## Calculated minimum optical phonon frequency, elastic constant C11, shear modulus and elastic constant C12 of crystals that contain chromium

The table lists the minimum optical phonon frequency, elastic constant C11, shear modulus and elastic constant C12 of 9 crystals that contain chromium, which we calculate with MACE-MPA-0 in MACE.

```
crystal	min. optical phonon at Γ (cm⁻¹)	C11 (GPa)	shear modulus (GPa)	C12 (GPa)
CrMoB2 (I-4m2)	141.7	523	188	173.04
ZrHf2Cr2N5 (R3m)	78.0	390	114	163.90
HfCr5CN5 (P3m1)	72.8	364	121	137.88
ZrCrN2 (P-3m1)	114.8	292	98	61.22
Cr7Mo6 (R-3m)	35.0	286	70	145.63
CrFeNiCu (P4mm)	122.0	279	66	82.70
SrNbCrPbO6 (F-43m)	-122.0	270	81	107.85
Cr2AlSi (P6_3/mmc)	47.9	183	46	117.57
Cr3FeS8 (R-3)	156.0	177	72	29.35
```

- Sorting the rows by elastic constant C11 shows that the elastic constant C12 mostly grows along with it, so a higher elastic constant C11 tends to mean a higher elastic constant C12.
- The tendency does not hold for ZrCrN2 and Cr2AlSi. Although ZrCrN2 has the higher elastic constant C11 of the two, 292 GPa against 183 GPa, its elastic constant C12 of 61.22 GPa is lower than the 117.57 GPa of Cr2AlSi.
- Of all entries, CrMoB2 shows the highest elastic constant C12 (173.04 GPa) and Cr3FeS8 the lowest elastic constant C12 (29.35 GPa).

Where the phonon table shows a negative frequency, we read it as an imaginary one. It indicates that the structure, in this form, is not stable. The results say nothing about whether all of these crystals can be made. Some of them exist only on paper.